The table lists minimum direct gap and ionisation energy for 10 films with (001) faces that contain oxygen, calculated with PW91 in GPAW. All structures were first relaxed with PBE and then used as input.

```
crystal,crystal structure,film,minimum direct gap (eV),ionisation energy (eV)
BaWO4(001),I4_1/a,6.5 Å,4.6,6.90
SiO2(001),P4_12_12,8.8 Å,4.0,7.90
MgHf2O5(001),Cmcm,10.5 Å,3.9,5.55
MgO(001),rock salt,12.8 Å,3.6,5.28
HfO2(001),rutile,8.1 Å,3.2,5.27
NaLuO2(001),I4_1/amd,5.0 Å,2.7,4.55
Ga2Ge2O7(001),C2/c,13.9 Å,2.7,7.42
NbInO4(001),P2/c,5.2 Å,2.5,6.99
Ag2CO3(001),P2_1/m,5.0 Å,1.8,5.81
SnO2(001),Pbcn,10.6 Å,0.5,7.37
```

Sorting the entries by minimum direct gap does not produce any clear trend in ionisation energy. The highest ionisation energy in the table belongs to SiO2(001) (7.90 eV), the lowest to NaLuO2(001) (4.55 eV).